Grüneisen parameters of crystals of space group P-4m2 that contain antimony

The table gives Grüneisen parameters for 14 crystals of space group P-4m2 that contain antimony, calculated with PET-OMAD-S in UPET. Mean atomic mass needs no calculation and is derived from the formula.

| crystal | mean atomic mass (u) | Grüneisen parameter at 300 K |
|---|---|---|
| LuYPt2Sb2 | 150 | 1.41 |
| YScPt2Sb2 | 128 | 1.92 |
| TaNbRu2Sb2 | 120 | 1.45 |
| Mg2AgAuSb2 | 99 | 2.03 |
| Mg2Ag2BiSb | 99 | 1.89 |
| Nb2FeRuSb2 | 98 | 1.88 |
| InBSb2 | 92 | 0.69 |
| Al3InSb4 | 85 | 0.31 |
| NbVFe2Sb2 | 83 | 1.63 |
| Sc2NiPdSb2 | 83 | 1.58 |
| Nb2Fe2SbAs | 82 | 1.59 |
| Mg2NiAgSb2 | 76 | 1.78 |
| Mg2Cu2SnSb | 69 | 1.81 |
| B2SbP | 44 | 0.85 |

- At the ends of the Grüneisen parameter range stand Al3InSb4, with 0.31, and Mg2AgAuSb2, with 2.03.
- No clear link between mean atomic mass and Grüneisen parameter appears here.
- Mean Grüneisen parameter: 1.88 for the 4 crystals that contain magnesium, 1.33 for the others.